# Computed maximum gap near the Fermi level and defect formation energy for nitrogen vacancies in crystals that contain nitrogen

All entries in the table come from PBEsol calculations in Quantum ESPRESSO and give the maximum gap near the Fermi level and defect formation energy of 7 nitrogen vacancies in crystals that contain nitrogen.

| crystal | crystal structure | defect | max. gap near the Fermi level (eV) | defect formation energy (eV) |
|---|---|---|---|---|
| GaInN2 | R3m | N vacancy (next to 1 Ga and 3 In), cell of 27 atoms | 1.38 | 1.45 |
| Ge3Sn3N8 | Imm2 | N vacancy (site 3 of 4), cell of 27 atoms | 0.34 | 1.28 |
| Y2Sc2AlN5 | R-3m | N vacancy (next to 6 Sc), cell of 29 atoms | 0.66 | 3.54 |
| Si2GeSn3N8 | Imm2 | N vacancy (next to 1 Ge, 1 Si and 2 Sn), cell of 27 atoms | 0.44 | 1.78 |
| Sn3N4 | P6_3/m | N vacancy (site 1 of 2), cell of 27 atoms | 0.76 | 1.51 |
| Ga3AlN4 | Pm | N vacancy (site 1 of 4), cell of 31 atoms | 2.29 | 4.85 |
| GaAl3N4 | Pm | N vacancy (site 1 of 4), cell of 31 atoms | 2.56 | 5.44 |

Crystals with a larger maximum gap near the Fermi level tend to have a higher defect formation energy as well. Compared with the N vacancy in Y2Sc2AlN5, the N vacancy in GaInN2 has a larger maximum gap near the Fermi level (1.38 eV versus 0.66 eV) and yet a lower defect formation energy (1.45 eV versus 3.54 eV). The maximum gap near the Fermi level is largest for the N vacancy in GaAl3N4, at 2.56 eV, and smallest for the N vacancy in Ge3Sn3N8, at 0.34 eV. The mean maximum gap near the Fermi level is 2.08 eV among the 3 crystals that contain gallium and 0.55 eV among the rest.